Computed density of states near the Fermi level, outward shift of the neighbours, maximum shift of a host atom and defect formation energy for point defects in crystals that contain platinum

For 7 point defects in crystals that contain platinum, we calculated the density of states near the Fermi level, outward shift of the neighbours, maximum shift of a host atom and defect formation energy. The calculations used r2SCAN and were carried out in the unnamed plane-wave code.

```json
[
  {"crystal": "NiPtSi2", "crystal structure": "Pmc2_1", "defect": "Si-on-Ni antisite, cell of 32 atoms", "DOS within 0.4 eV of the Fermi level (states/eV per atom)": 0.283, "mean outward shift of neighbours (Å)": 0.1, "max. shift of a host atom (Å)": 0.17, "defect formation energy (eV)": 3.29},
  {"crystal": "PdPtSiGe", "crystal structure": "Pmc2_1", "defect": "Pd vacancy, cell of 31 atoms", "DOS within 0.4 eV of the Fermi level (states/eV per atom)": 0.261, "mean outward shift of neighbours (Å)": -0.1, "max. shift of a host atom (Å)": 0.25, "defect formation energy (eV)": 1.67},
  {"crystal": "MnPt8", "crystal structure": "I4/mmm", "defect": "Mn-on-Pt antisite (next to 1 Mn and 11 Pt), cell of 27 atoms", "DOS within 0.4 eV of the Fermi level (states/eV per atom)": 0.961, "mean outward shift of neighbours (Å)": 0.0, "max. shift of a host atom (Å)": 0.06, "defect formation energy (eV)": 0.69},
  {"crystal": "PdPt3Si4", "crystal structure": "Pm", "defect": "Pd vacancy, cell of 31 atoms", "DOS within 0.4 eV of the Fermi level (states/eV per atom)": 0.245, "mean outward shift of neighbours (Å)": -0.1, "max. shift of a host atom (Å)": 0.26, "defect formation energy (eV)": 1.67},
  {"crystal": "FeNi4Pd2Pt", "crystal structure": "P4mm", "defect": "Fe-on-Ni antisite (next to 4 Ni, 4 Pd and 4 Pt), cell of 32 atoms", "DOS within 0.4 eV of the Fermi level (states/eV per atom)": 0.869, "mean outward shift of neighbours (Å)": 0.0, "max. shift of a host atom (Å)": 0.03, "defect formation energy (eV)": -0.41},
  {"crystal": "Pt5Rh3", "crystal structure": "I4/mmm", "defect": "Pt vacancy (next to 8 Pt and 4 Rh), −0.5% biaxial strain in the (001) plane, cell of 31 atoms", "DOS within 0.4 eV of the Fermi level (states/eV per atom)": 1.475, "mean outward shift of neighbours (Å)": -0.1, "max. shift of a host atom (Å)": 0.07, "defect formation energy (eV)": 0.75},
  {"crystal": "FeNi6Pt", "crystal structure": "Fm-3m", "defect": "Ni-on-Pt antisite, cell of 32 atoms", "DOS within 0.4 eV of the Fermi level (states/eV per atom)": 0.846, "mean outward shift of neighbours (Å)": 0.0, "max. shift of a host atom (Å)": 0.04, "defect formation energy (eV)": 0.53}
]
```

Of all the crystals here, the Pt vacancy in Pt5Rh3 has the highest density of states near the Fermi level, at 1.475 states/eV per atom. The Pd vacancy in PdPt3Si4 has the lowest, at 0.245 states/eV per atom. There is a clear tendency here. The density of states near the Fermi level is usually lower when the maximum shift of a host atom is larger. The Pt vacancy in Pt5Rh3 and the Fe-on-Ni antisite in FeNi4Pd2Pt go against this tendency. The Pt vacancy in Pt5Rh3 has the larger maximum shift of a host atom, 0.07 Å against 0.03 Å. Yet its density of states near the Fermi level is higher, 1.475 states/eV per atom against 0.869 states/eV per atom. The 3 crystals that contain silicon have a mean density of states near the Fermi level of 0.263 states/eV per atom. The others average 1.038 states/eV per atom. The defects carry no charge. Their energies refer to atoms exchanged with the pure elements.